Table of elastic constant C13, formation energy, lattice parameter a and elastic constant C12 for crystals of space group P4/mmm that contain tellurium

I ran PBE calculations in VASP for 10 crystals of space group P4/mmm that contain tellurium. The table gives their elastic constant C13, formation energy, lattice parameter a and elastic constant C12.

| crystal | C13 (GPa) | formation energy (eV/atom) | a (Å) | C12 (GPa) |
|---|---|---|---|---|
| CaTiTeO2 | 20 | -1.934 | 4.0350 | 112.1 |
| SrLi4Te2Br2 | 12 | -1.308 | 4.6950 | 7.8 |
| TiPbTeO2 | 16 | -1.276 | 4.1218 | 140.9 |
| CaPbTe2 | 11 | -1.027 | 4.5936 | 36.0 |
| YPbPTe | 14 | -0.748 | 4.3268 | 56.3 |
| MgSnTe2 | 12 | -0.513 | 4.3977 | 39.9 |
| Pb2TeSe | 8 | -0.461 | 4.5319 | 43.1 |
| Cd2TeSe | 34 | -0.346 | 4.2012 | 44.3 |
| SnPbTe2 | 4 | -0.344 | 4.5873 | 41.9 |
| Cd3SnTe4 | 25 | -0.287 | 4.3927 | 38.4 |

Lattice parameter a and elastic constant C13 mostly move in opposite directions. Where the lattice parameter a is larger, the elastic constant C13 is usually lower. Compare SrLi4Te2Br2 with Pb2TeSe. SrLi4Te2Br2 has the larger lattice parameter a of the two, 4.6950 Å against 4.5319 Å. Its elastic constant C13 is still higher, 12 GPa against 8 GPa.